**Minimum direct gaps calculated for crystals of three elements**

In this example, 12 crystals of three elements are compared. Their minimum direct gaps were calculated with PW91, using GPAW. The crystal structures used here had been relaxed beforehand with a different method, PBE. No calculation is needed for the mean atomic mass, since it follows from the formula of each crystal.

```json
[
  {"crystal": "Li3PTe4 (I-42m)", "minimum direct gap (eV)": 1.012, "mean atomic mass (u)": 70.27},
  {"crystal": "ZrSi2O6 (C222)", "minimum direct gap (eV)": 5.340, "mean atomic mass (u)": 27.04},
  {"crystal": "Mg3PbF8 (Cmmm)", "minimum direct gap (eV)": 3.825, "mean atomic mass (u)": 36.01},
  {"crystal": "AlAgS2 (I-42d)", "minimum direct gap (eV)": 1.842, "mean atomic mass (u)": 49.74},
  {"crystal": "NaAuF4 (I4/mcm)", "minimum direct gap (eV)": 2.055, "mean atomic mass (u)": 49.33},
  {"crystal": "Hf5GeN8 (Pm)", "minimum direct gap (eV)": 1.342, "mean atomic mass (u)": 76.94},
  {"crystal": "SnPS3 (P2_1/c)", "minimum direct gap (eV)": 1.882, "mean atomic mass (u)": 49.17},
  {"crystal": "TlAgTe (Pnma)", "minimum direct gap (eV)": 0.659, "mean atomic mass (u)": 146.62},
  {"crystal": "SnSiO4 (P-6m2)", "minimum direct gap (eV)": 2.604, "mean atomic mass (u)": 35.13},
  {"crystal": "Rb2PtC2 (P-3m1)", "minimum direct gap (eV)": 1.110, "mean atomic mass (u)": 78.01},
  {"crystal": "LiNbO3 (R3c)", "minimum direct gap (eV)": 3.548, "mean atomic mass (u)": 29.57},
  {"crystal": "SnSiO4 (P-42_1m)", "minimum direct gap (eV)": 1.767, "mean atomic mass (u)": 35.13}
]
```

In general, the minimum direct gap tends to be smaller where the mean atomic mass is higher. This is a tendency, not a strict rule. The trend does not hold everywhere. Compared with SnSiO4 (P-42_1m), NaAuF4 has a higher mean atomic mass (49.33 u against 35.13 u), but its minimum direct gap is larger (2.055 eV against 1.767 eV). A mean minimum direct gap of 3.315 eV is found for the 4 crystals that contain oxygen, and one of 1.716 eV for all the others.